Using PW91 within PySCF, we calculated the band gap and ionisation energy of 6 films with (010) faces. The results are collected in the table. All calculations were performed on structures previously relaxed at the PBEsol level.

| crystal | crystal structure | film | band gap (eV) | ionisation energy (eV) |
|---|---|---|---|---|
| Al6Sb3As2P(010) | Cm | 18.7 Å | 0.484 | 4.755 |
| InTe(010) | C2/m | 8.8 Å | 0.514 | 4.579 |
| Al3AsP2(010) | Imm2 | 17.6 Å | 1.004 | 5.540 |
| TiGeO4(010) | Cmmm | 9.6 Å | 0.694 | 7.489 |
| GeSnTeSe(010) | R3m | 4.2 Å | 0.855 | 4.824 |
| AlIn2SbP2(010) | Imm2 | 8.5 Å | 0.605 | 4.737 |

Crystals with a higher ionisation energy tend to have a larger band gap. One departure from the trend concerns Al6Sb3As2P(010) and InTe(010): the ionisation energy of Al6Sb3As2P(010) is higher (4.755 eV versus 4.579 eV), yet its band gap (0.484 eV) is smaller than that of InTe(010) (0.514 eV). Although Al6Sb3As2P(010) and GeSnTeSe(010) have nearly the same ionisation energy (4.755 eV and 4.824 eV), their band gap differs clearly, at 0.484 eV and 0.855 eV.